**Crystals with the cubic perovskite structure: calculated bulk modulus and lattice parameter a**

This table reports calculated bulk modulus and lattice parameter a for 10 crystals with the cubic perovskite structure. The calculations used PET-MAD-S 1.6+D3(BJ) in UPET.

```
crystal  bulk modulus (GPa)   a (Å)
CsSnI3                16.31  6.1708
CsSnBr3               22.90  5.7881
CsSnCl3               25.56  5.5363
NaCdF3                68.44  4.3294
SrZrO3               161.57  4.1319
SrHfO3               169.64  4.1049
BaTiO3               172.33  3.9806
PbTiO3               180.02  3.9210
SrTiO3               179.30  3.8929
CaTiO3               192.61  3.8383
```

The data show a tendency for the lattice parameter a to be smaller in crystals whose bulk modulus is higher. Comparing PbTiO3 with SrTiO3 gives a counterexample. The bulk modulus of PbTiO3 (180.02 GPa) exceeds that of SrTiO3 (179.30 GPa), while the lattice parameter a of PbTiO3 (3.9210 Å) is larger than that of SrTiO3 (3.8929 Å). The bulk modulus of CaTiO3, 192.61 GPa, is the highest bulk modulus in the set. At the other end lies CsSnI3, with 16.31 GPa. Separating the 6 crystals that contain oxygen from the others gives mean bulk modulus values of 175.91 GPa and 33.30 GPa, respectively. For SrTiO3 179.30 GPa, SrZrO3 161.57 GPa, SrHfO3 169.64 GPa, which differ only in one element taken down a group, the bulk modulus rises at some steps and falls at others.